### Films with (100) faces that contain oxygen: mean nearest-neighbour distance and band gap

Below are mean nearest-neighbour distance and band gap of 7 films with (100) faces that contain oxygen. All values come from PBE calculations in CP2K.

| crystal | crystal structure | film | mean nearest-neighbour distance (Å) | band gap (eV) |
|---|---|---|---|---|
| ZrSiO4(100) | I-4m2 | 7.4 Å | 1.812 | 3.04 |
| Si2Ge2AsN3O2(100) | – | 10 Å, As at the surface | 1.759 | 1.34 |
| Ta3W3Se2O10(100) | – | 10 Å, Se at the surface | 2.066 | 0.00 |
| ScAlGa2O6(100) | – | 12 Å, Sc at the surface | 1.876 | 3.23 |
| GeO2(100) | rutile | 6.6 Å | 1.875 | 1.99 |
| Zr3Hf2O10(100) | – | 9 Å, Hf at the surface | 2.049 | 3.15 |
| TiO2(100) | P4_2/mnm | 4.6 Å | 1.823 | 3.15 |

In this set, the mean nearest-neighbour distance does not follow the band gap in any clear way. Of the crystals listed, ScAlGa2O6(100) has the largest band gap (3.23 eV) and Ta3W3Se2O10(100) the smallest band gap (0.00 eV).